**Crystals of space group P3m1: Fermi velocity and density**

Calculations with PBEsol in VASP give the Fermi velocity and density shown here. The set holds 15 crystals of space group P3m1.

| crystal | mean Fermi velocity (×10⁵ m/s) | density (g/cm³) |
|---|---|---|
| HfMoC | 2.19 | 11.5 |
| Cu2NCl | 2.21 | 5.2 |
| NiAuPd2 | 2.36 | 13.6 |
| MnCoNi2 | 2.41 | 9.4 |
| FeCoPt | 2.73 | 13.6 |
| GaAuTeSe | 2.94 | 7.2 |
| FeNiMo | 3.06 | 9.3 |
| AlCoAg2 | 3.89 | 8.6 |
| YAuO2 | 3.97 | 8.3 |
| BSbN2 | 4.54 | 6.3 |
| NbMoN | 5.50 | 8.8 |
| Hg2BiI | 6.12 | 9.1 |
| NbWC | 6.35 | 12.3 |
| GaInTeSe | 6.39 | 5.4 |
| InAu2Sn | 10.03 | 11.2 |

Of the crystals listed, 3 contain nitrogen. On average their density is 6.8 g/cm³, against 10.0 g/cm³ for the rest. Density and Fermi velocity do not follow each other in any clear way in this set.